Computed mean nearest-neighbour distance, band gap and lattice parameter c of crystals of space group R-3c

The mean nearest-neighbour distance, band gap and lattice parameter c shown here for 7 crystals of space group R-3c come from optB88-vdW calculations run in CP2K 2026.2.

\begin{tabular}{lrrr}
\hline
crystal & mean nearest-neighbour distance (Å) & band gap (eV) & c (Å) \\
\hline
InF3 & 2.11 & 3.89 & 14.92 \\
Al2O3 & 1.87 & 6.07 & 13.07 \\
CaCO3 & 1.52 & 5.16 & 16.96 \\
Lu2S3 & 2.64 & 2.42 & 18.07 \\
TeS3 & 2.71 & 0.00 & 13.33 \\
TeSe3 & 2.88 & 0.00 & 14.18 \\
MgCO3 & 1.46 & 5.13 & 15.09 \\
\hline
\end{tabular}

The table shows a tendency for a larger band gap to go along with a smaller mean nearest-neighbour distance. Not every pair follows this. For Al2O3, the band gap is larger than for MgCO3 (6.07 eV against 5.13 eV), but the mean nearest-neighbour distance is larger (1.87 Å against 1.46 Å).